Using PET-MAD-S 1.6+D3(BJ) in UPET 0.3.1, we computed the mean nearest-neighbour distance and energy above the bulk of 7 single layers. The table summarizes what came out.

| crystal | mean nearest-neighbour distance (Å) | energy above the bulk (J/m²) |
|---|---|---|
| AlGaCl6 | 2.3319 | 0.2 |
| AlCl3 | 2.3252 | 0.2 |
| ZnGeBr6 | 2.5162 | 0.2 |
| ScCl3 | 2.4924 | 0.2 |
| GaIn5Se6 | 2.5958 | 0.3 |
| GeSnSb4Te8 | 2.9666 | 0.4 |
| HfSe2 | 2.6657 | 0.3 |

Of the crystals listed, GeSnSb4Te8 has the largest mean nearest-neighbour distance (2.9666 Å) and AlCl3 has the smallest mean nearest-neighbour distance (2.3252 Å). Sorting by mean nearest-neighbour distance and by energy above the bulk gives broadly similar orders, since crystals with a larger mean nearest-neighbour distance tend to have a higher energy above the bulk.